All values in the table come from r2SCAN calculations in VASP 6.6.1, and they cover the work function and density of states near the Fermi level of 11 films that contain germanium. The crystal structures were relaxed with PBEsol before these calculations.

```
crystal	crystal structure	film	work function (eV)	DOS within 0.2 eV of the Fermi level (states/eV per atom)
Hf3Ge2(100)	P4/mbm	10.6 Å	3.89	0.74
Pt2W5Si5Ge3(001)	–	12 Å, Pt at the surface	5.08	0.53
LaNi2SiGe(110)	I4mm	8.2 Å	3.83	0.64
Ni2SiGe(010)	P2_1/m	8.5 Å	4.80	0.38
Mo2Si3Ge(010)	Amm2	4.6 Å	4.24	0.58
Pt2SiGe(100)	Pmma	7.3 Å	5.00	0.24
TiNbGe4(110)	F222	4.3 Å	4.42	0.51
CoNiSiGe(001)	P2_1/m	11.7 Å	4.59	0.43
Ta3SiGe5(001)	C2	6.7 Å	4.33	0.62
Pd2SiGe(100)	P2_1	9.8 Å	4.60	0.32
Ge3C(11-20)	P3m1	5.4 Å	4.96	0.54
```

Where the density of states near the Fermi level is higher, the work function tends to be smaller. Compare Pt2W5Si5Ge3(001) with Pd2SiGe(100). The density of states near the Fermi level of Pt2W5Si5Ge3(001) is higher (0.53 states/eV per atom against 0.32 states/eV per atom), and still its work function of 5.08 eV is larger than that of Pd2SiGe(100), which is 4.60 eV. The largest work function belongs to Pt2W5Si5Ge3(001) (5.08 eV), while LaNi2SiGe(110) has the smallest (3.83 eV).